## Data set on crystals of space group P3m1 that contain sulfur, with density and lattice parameter a

Listed are 16 crystals of space group P3m1 that contain sulfur with their density and lattice parameter a, as calculated in VASP with TPSS. The mean atomic mass came from the formula, not from the calculations.

| crystal | mean atomic mass (u) | density (g/cm³) | a (Å) |
|---|---|---|---|
| Pb2SeS | 131.36 | 6.29 | 5.114 |
| Hg3TeSeS | 140.07 | 7.40 | 4.459 |
| Cd3TeSeS | 95.98 | 5.23 | 4.413 |
| Hg2SeS | 128.05 | 7.35 | 4.343 |
| CdHgSeS | 106.01 | 6.20 | 4.320 |
| Cd2SeS | 83.96 | 4.99 | 4.298 |
| Cd2HgSeS2 | 94.75 | 5.69 | 4.274 |
| Mg3HgSe2S2 | 61.95 | 3.98 | 4.192 |
| Mg2HgSeS2 | 65.38 | 4.27 | 4.156 |
| Mg2SeS | 39.91 | 2.67 | 4.150 |
| MgPb2Se2S | 104.78 | 6.82 | 4.128 |
| Zn2HgSeS2 | 79.07 | 5.69 | 3.989 |
| Zn2SeS | 60.45 | 4.66 | 3.931 |
| MgCd2Se2S | 73.19 | 5.64 | 3.930 |
| Zn2CdS3 | 56.56 | 4.32 | 3.930 |
| MgZn2S3 | 41.87 | 3.33 | 3.891 |

Where the lattice parameter a was larger, the mean atomic mass was mostly higher too. Mg2SeS and MgCd2Se2S did not fit the tendency. Mg2SeS had the larger lattice parameter a, 4.150 Å against 3.930 Å, and still the lower mean atomic mass, 39.91 u against 73.19 u.

The tendency also failed for Cd2SeS compared with MgPb2Se2S: the lattice parameter a was 4.298 Å for Cd2SeS and 4.128 Å for MgPb2Se2S, so Cd2SeS had the larger lattice parameter a, but the mean atomic mass of Cd2SeS (83.96 u) was lower than that of MgPb2Se2S (104.78 u). Of the crystals listed, Pb2SeS had the largest lattice parameter a, 5.114 Å, and MgZn2S3 the smallest lattice parameter a, 3.891 Å. Of the crystals listed, 4 contain zinc. Their mean lattice parameter a was 3.935 Å, that of the others 4.315 Å. Going down the group in Zn2SeS 3.931 Å, Cd2SeS 4.298 Å, Hg2SeS 4.343 Å, the lattice parameter a increased at every step.